**Sheets that contain bismuth and their computed layer spacing and band gap**

Here we gather the calculated layer spacing and band gap of 8 sheets that contain bismuth. Every value was obtained with rev-vdW-DF2 using VASP.

```
crystal,form,layer spacing (Å),band gap (eV)
NbBiCl,3 layers,7.69,0.0
Bi2Te2Se,"parallel, Te over Bi",10.43,0.6
FeBiSbTe4,2 layers,13.59,0.0
BiBr3,2 layers,6.46,2.8
Bi3SbTeSe3S2,2 layers,9.64,0.3
Bi3SbTe6,2 layers,10.29,0.5
GeBi2Te3Se,"turned 180°, Te over Bi",14.04,0.0
BiClO,2 layers,7.46,2.6
```

Among the crystals in the table, 5 contain tellurium. Their mean band gap is 0.3 eV, whereas the mean for the others is 1.8 eV. Crystals with a larger layer spacing tend to have a smaller band gap, although this is a tendency rather than a strict rule. Bi2Te2Se and NbBiCl run against this tendency. Bi2Te2Se has the larger layer spacing (10.43 Å against 7.69 Å), while its band gap of 0.6 eV is larger than the 0.0 eV of NbBiCl.